Calculations with PET-OMat-S in UPET were carried out for 9 crystals of space group Pnma. The table gives the resulting mean nearest-neighbour distance and density. Unlike the other columns, the mean atomic mass is derived from the formula alone and was not calculated.

| crystal | mean nearest-neighbour distance (Å) | density (g/cm³) | mean atomic mass (u) |
|---|---|---|---|
| SrCaSi | 3.125 | 2.84 | 52 |
| SrCaGe | 3.141 | 3.58 | 67 |
| SrCaSn | 3.299 | 3.86 | 82 |
| NaHfCuSe3 | 2.623 | 6.14 | 84 |
| LaMnO3 | 2.053 | 6.31 | 48 |
| HfPbS3 | 2.574 | 6.45 | 96 |
| CdSeO3 | 2.106 | 6.47 | 48 |
| MnCoSi | 2.336 | 6.58 | 47 |
| YbH2 | 2.169 | 9.41 | 58 |

No crystal in the table exceeds the mean nearest-neighbour distance of SrCaSn, which is 3.299 Å, and none falls below that of LaMnO3, which is 2.053 Å. Across the table, the mean nearest-neighbour distance tends to decrease as the density increases, though not in every case. The tendency does not hold for MnCoSi and LaMnO3: with 6.58 g/cm³ the density of MnCoSi is higher than the 6.31 g/cm³ of LaMnO3, while the mean nearest-neighbour distance of MnCoSi, 2.336 Å, is larger than that of LaMnO3, 2.053 Å. Along the series SrCaSi 3.125 Å, SrCaGe 3.141 Å, SrCaSn 3.299 Å, in which a single element is exchanged for the one below it in its group, the mean nearest-neighbour distance becomes larger at each step.